Electronic permittivity and lattice thermal conductivity at 300 K for a set of crystals of space group Imm2

Calculations with PBEsol in VASP 6.6.1 provided the electronic permittivity and lattice thermal conductivity at 300 K of 12 crystals of space group Imm2, which are summarized in the table below.

| crystal | electronic relative permittivity | lattice thermal conductivity at 300 K (W/(m K)) |
|---|---|---|
| AlGa2P3 | 9.82 | 47.2 |
| Al2GaAs3 | 10.80 | 38.5 |
| P3N5 | 5.32 | 85.4 |
| Al3AsP2 | 8.72 | 41.0 |
| AlGaInP3 | 10.00 | 31.9 |
| Zn2BeSe2S | 6.59 | 15.0 |
| MgCd2S3 | 5.40 | 9.4 |
| AlGa2N3 | 5.39 | 116.8 |
| Al2InP3 | 9.09 | 29.2 |
| Al2Se2S | 5.79 | 9.5 |
| Al2GaP3 | 9.05 | 38.9 |
| Ga2Se2S | 7.49 | 7.7 |

For these crystals, knowing the lattice thermal conductivity at 300 K says little about the electronic permittivity. The highest electronic permittivity in the table belongs to Al2GaAs3, at 10.80, and the lowest to P3N5, at 5.32. Averaged over the 8 crystals that contain aluminium, the electronic permittivity is 8.58. For the remaining crystals the average is 6.20.